# Point defects in crystals that contain phosphorus: outward shift of the neighbours, maximum shift of a host atom and defect formation energy

This table holds 9 point defects in crystals that contain phosphorus. For each one it gives the outward shift of the neighbours, maximum shift of a host atom and defect formation energy, as calculated with SevenNet-0 in SevenNet.

\begin{tabular}{lrrrrr}
\hline
crystal & crystal structure & defect & mean outward shift of neighbours (Å) & max. shift of a host atom (Å) & defect formation energy (eV) \\
\hline
AlGa5P6 & P3m1 & P-on-Ga antisite (site 2 of 5), cell of 36 atoms & -0.04 & 0.0 & 1.26 \\
AlGaPt10P2 & Pmmm & P vacancy, cell of 27 atoms & -0.05 & 0.1 & 2.16 \\
In2AsP & P-4m2 & In-on-As antisite, cell of 32 atoms & 0.11 & 0.1 & 1.49 \\
In4SbAs2P & P3m1 & As-on-Sb antisite, cell of 32 atoms & -0.12 & 0.2 & -0.32 \\
In4SbP3 & P-43m & P-on-Sb antisite, cell of 32 atoms & -0.20 & 0.2 & -0.44 \\
Al4GaAsP4 & Cm & P vacancy (site 1 of 4), cell of 29 atoms & -0.32 & 0.3 & 3.75 \\
In5As3P2 & R3m & As vacancy (site 1 of 3), cell of 29 atoms & -0.35 & 0.4 & 1.56 \\
In4As3P & P-43m & P vacancy, cell of 31 atoms & -0.40 & 0.4 & 1.45 \\
Al2In3P5 & R3m & Al vacancy (site 2 of 2), cell of 29 atoms & -0.24 & 0.5 & 3.63 \\
\hline
\end{tabular}

The maximum shift of a host atom is largest for the Al vacancy in Al2In3P5 (0.5 Å) and smallest for the P-on-Ga antisite in AlGa5P6 (0.0 Å). The table shows a trend. When the outward shift of the neighbours is larger, the maximum shift of a host atom is mostly smaller. Compare the Al vacancy in Al2In3P5 and the As vacancy in In5As3P2: outward shift of the neighbours -0.24 Å and -0.35 Å, maximum shift of a host atom 0.5 Å and 0.4 Å. Here the crystal with the larger outward shift of the neighbours has the larger maximum shift of a host atom, against the trend. Group the crystals that contain indium. There are 6 of them, with a mean maximum shift of a host atom of 0.3 Å. The others average 0.1 Å.